The table below lists mean nearest-neighbour distance and density for 8 crystals that contain hafnium, all calculated with r2SCAN in VASP 6.6.1.

```
crystal              mean nearest-neighbour distance (Å)  density (g/cm³)
Hf3Nb5C5N3 (Amm2)                                   2.22           10.007
ZrHfRuN3 (P3m1)                                     2.20           10.367
Ba2SrHf3O9 (P4/mmm)                                 2.24            8.102
ZrHf3O8 (P-4m2)                                     2.06            9.471
HfTiSi2O8 (Immm)                                    1.83            5.913
HfTi2NbN4 (P4/mmm)                                  2.15            8.417
HfTiTa2Si4 (Pmm2)                                   2.67            9.031
HfTiN2 (P-6m2)                                      2.18            9.992
```

In this table, the mean nearest-neighbour distance and the density show no clear relation to each other. A mean density of 7.829 g/cm³ holds for the 3 crystals that contain oxygen, while the rest average 9.563 g/cm³. Keep in mind that some of these crystals exist only on paper, and calculations like these cannot show whether all of them can be made.